The table lists defect formation energy, outward shift of the neighbours and maximum shift of a host atom for 7 point defects in crystals that contain nitrogen. All values are calculated with PBEsol in the unnamed code.

| crystal | crystal structure | defect | defect formation energy (eV) | mean outward shift of neighbours (Å) | max. shift of a host atom (Å) |
|---|---|---|---|---|---|
| Al2GaInN4 | Cm | Al vacancy (site 4 of 4), cell of 31 atoms | 9.124 | 0.3 | 0.33 |
| ZrHf2N4 | Cmcm | Hf-on-Zr antisite, cell of 42 atoms | 0.030 | 0.0 | 0.02 |
| Ti4C3N | Pm-3m | N vacancy, cell of 31 atoms | 3.132 | 0.1 | 0.10 |
| HfN | rock salt | Hf vacancy, cell of 31 atoms | −1.161 | 0.0 | 0.05 |
| Ta3NbN4O4 | Cm | N vacancy (next to 2 Ta), cell of 35 atoms | 3.538 | 0.1 | 0.32 |
| LaIn2N3 | P-3m1 | In-on-La antisite, cell of 24 atoms | 3.018 | −0.1 | 0.08 |
| NbN | WC type | Nb vacancy, cell of 35 atoms | 3.769 | 0.1 | 0.16 |

Where defect formation energy is higher, maximum shift of a host atom is mostly larger as well. The Hf-on-Zr antisite in ZrHf2N4 and the Hf vacancy in HfN go against this. The Hf-on-Zr antisite in ZrHf2N4 has the higher defect formation energy (0.030 eV against −1.161 eV) but a smaller maximum shift of a host atom (0.02 Å against 0.05 Å). The Al vacancy in Al2GaInN4 has the highest defect formation energy (9.124 eV), and the Hf vacancy in HfN has the lowest defect formation energy (−1.161 eV).